# Calculated density of states near the Fermi level and lattice parameter a of crystals of the Cu3Au type that contain palladium

The table lists the density of states near the Fermi level and lattice parameter a of 7 crystals of the Cu3Au type that contain palladium, calculated with SCAN in VASP.

```
crystal  DOS within 0.2 eV of the Fermi level (states/eV per atom)  a (Å)
LaPd3                                                         0.23  4.187
YPd3                                                          0.48  4.083
LuPd3                                                         0.59  4.027
ZrPd3                                                         0.36  3.984
MgPd3                                                         0.89  3.912
VPd3                                                          1.16  3.856
FePd3                                                         0.59  3.843
```

The lattice parameter a ranges from 3.843 Å for FePd3 to 4.187 Å for LaPd3. The lattice parameter a tends to fall as the density of states near the Fermi level rises across the table. MgPd3 departs from this tendency: its density of states near the Fermi level is higher than that of FePd3 (0.89 states/eV per atom against 0.59 states/eV per atom), yet its lattice parameter a is larger (3.912 Å against 3.843 Å).